# Computed lattice parameter a, band gap and density for crystals with the half-Heusler structure that contain oxygen

The table covers 12 crystals with the half-Heusler structure that contain oxygen. Their lattice parameter a, band gap and density were obtained from calculations with r2SCAN in VASP 6.6.1. The column for mean atomic mass is derived from the formula alone.

| crystal | a (Å) | band gap (eV) | density (g/cm³) | mean atomic mass (u) |
|---|---|---|---|---|
| LiAgO | 5.34 | 0.0 | 5.694 | 43.60 |
| YOF | 5.38 | 6.3 | 5.277 | 41.30 |
| NaAgO | 5.59 | 0.0 | 5.572 | 48.95 |
| ZrSO | 5.76 | 1.5 | 4.847 | 46.43 |
| KLiO | 5.80 | 2.9 | 2.107 | 20.68 |
| AgHgO | 5.84 | 0.0 | 10.794 | 108.15 |
| KNaO | 6.01 | 2.3 | 2.389 | 26.03 |
| CeSO | 6.08 | 1.3 | 5.567 | 62.73 |
| CeSeO | 6.29 | 1.1 | 6.274 | 78.36 |
| ZrTeO | 6.36 | 0.9 | 6.052 | 78.27 |
| CeTeO | 6.70 | 0.8 | 6.256 | 94.57 |
| CsRbO | 6.98 | 1.9 | 4.570 | 78.13 |

Crystals with a larger band gap tend to have a lower density. CeSeO and NaAgO do not follow this: CeSeO has the larger band gap (1.1 eV against 0.0 eV), but its density is higher (6.274 g/cm³ against 5.572 g/cm³).